## Computed density of states near the Fermi level and change in volume per atom of point defects in crystals that contain silicon

Using SIESTA at the revPBE level, we obtain the density of states near the Fermi level and change in volume per atom of 6 point defects in crystals that contain silicon, listed in the table.

| crystal | crystal structure | defect | DOS within 0.4 eV of the Fermi level (states/eV per atom) | change in volume (%) |
|---|---|---|---|---|
| BaIn4Si3 | P4/mmm | 16.7% Ge | 0.48 | 1.3 |
| Si5Sn3 | R3m | 16.7% Sb, +1.6% biaxial strain in the (0001) plane | 0.22 | 1.5 |
| Ca3LaSi8 | P-4m2 | 12.5% Al | 0.30 | 0.9 |
| Cr3Si | Pm-3n | 25% Ga | 0.72 | 1.5 |
| Co2NiRuSi8 | P4/mmm | Zn-doped, cell of 24 atoms | 0.31 | 3.3 |
| CoNiSi4 | R-3m | Ru-doped, cell of 24 atoms | 0.26 | 2.8 |

In this table the change in volume per atom and the density of states near the Fermi level show no clear relation. The change in volume per atom is largest for Zn-doped Co2NiRuSi8, at 3.3 %, and smallest for Ca3LaSi8 with 12.5% Al, at 0.9 %.